**Manganese-doped crystals compared by density of states near the Fermi level, change in volume per atom and substitution energy**

This table covers 10 manganese-doped crystals. For each, it gives the density of states near the Fermi level, change in volume per atom and substitution energy, calculated with PBEsol in the unnamed code.

| crystal | crystal structure | defect | DOS within 0.4 eV of the Fermi level (states/eV per atom) | change in volume (%) | substitution energy (eV) |
|---|---|---|---|---|---|
| Fe2Co3Ni3 | P-4m2 | Mn-doped, cell of 32 atoms | 1.012 | 0.2 | 0.29 |
| Ti3Al8W | Amm2 | Mn-doped, cell of 36 atoms | 0.535 | −0.8 | 1.28 |
| Fe3C | Pnma | Mn-doped, cell of 32 atoms | 1.023 | −0.3 | −0.06 |
| Al2Fe6C | P4/mmm | Mn-doped, cell of 36 atoms | 0.836 | 0.3 | 0.04 |
| Co2B | I4/mcm | Mn-doped, cell of 24 atoms | 1.031 | 0.4 | −0.17 |
| NiSi2 | fluorite | Mn-doped, cell of 24 atoms | 0.291 | −0.5 | 0.36 |
| Ni3C | R-3c | Mn-doped, cell of 32 atoms | 0.612 | 0.4 | 0.07 |
| FeNiCu | P3m1 | Mn-doped, cell of 27 atoms | 0.898 | 0.0 | 0.27 |
| AlFeCo2 | Heusler | Mn-doped, cell of 32 atoms | 0.499 | −0.1 | 0.69 |
| Ti3Al5Co4 | Pm | Mn-doped, cell of 24 atoms | 0.728 | −1.3 | 1.12 |

On average, the change in volume per atom is −0.5 % for the 4 crystals that contain aluminium. For the rest, it is 0.0 %. Change in volume per atom and substitution energy mostly run in opposite directions. A larger change in volume per atom usually comes with a lower substitution energy. Mn-doped Fe2Co3Ni3 and Mn-doped Fe3C go against this trend. The change in volume per atom of Mn-doped Fe2Co3Ni3 is larger (0.2 % against −0.3 %). Yet its substitution energy is higher: 0.29 eV against −0.06 eV. Neutral defects are assumed throughout. Energies refer to the pure elements as the source and sink of atoms.